Here we compare 9 sheets that contain phosphorus by their mean nearest-neighbour distance, layer spacing and energy above the bulk. All values come from calculations with rev-vdW-DF2 in VASP 6.6.1.

```
crystal	form	mean nearest-neighbour distance (Å)	layer spacing (Å)	energy above the bulk (J/m²)
MoPI	3 layers	2.565	6.3175	1.00
CrPI	3 layers	2.502	6.1505	0.44
TaInPI	2 layers	2.618	9.8413	0.32
LuTlPI	3 layers	2.862	8.5871	0.30
YbGePI	2 layers	2.766	8.0115	0.46
SrPbPI	2 layers	2.998	8.4081	0.61
Ni2SbPS6	2 layers	2.224	6.2676	0.40
Ti2PTe2	2 layers	2.595	9.5879	0.39
Fe2PCl	4 layers	2.317	5.7021	0.44
```

- The layer spacing ranges from 5.7021 Å for Fe2PCl to 9.8413 Å for TaInPI.
- The mean nearest-neighbour distance and the layer spacing tend to rise together: a larger mean nearest-neighbour distance usually comes with a larger layer spacing.
- The tendency does not hold for SrPbPI and TaInPI. Although SrPbPI has a larger mean nearest-neighbour distance (2.998 Å against 2.618 Å), its layer spacing is smaller than that of TaInPI (8.4081 Å against 9.8413 Å).
- Compare YbGePI with Ti2PTe2 as well. Here the larger mean nearest-neighbour distance belongs to YbGePI (2.766 Å, while Ti2PTe2 has 2.595 Å), and still YbGePI shows a smaller layer spacing, namely 8.0115 Å against 9.5879 Å.
- MoPI and Ti2PTe2 have nearly the same mean nearest-neighbour distance (2.565 Å and 2.595 Å) but clearly different layer spacings (6.3175 Å and 9.5879 Å).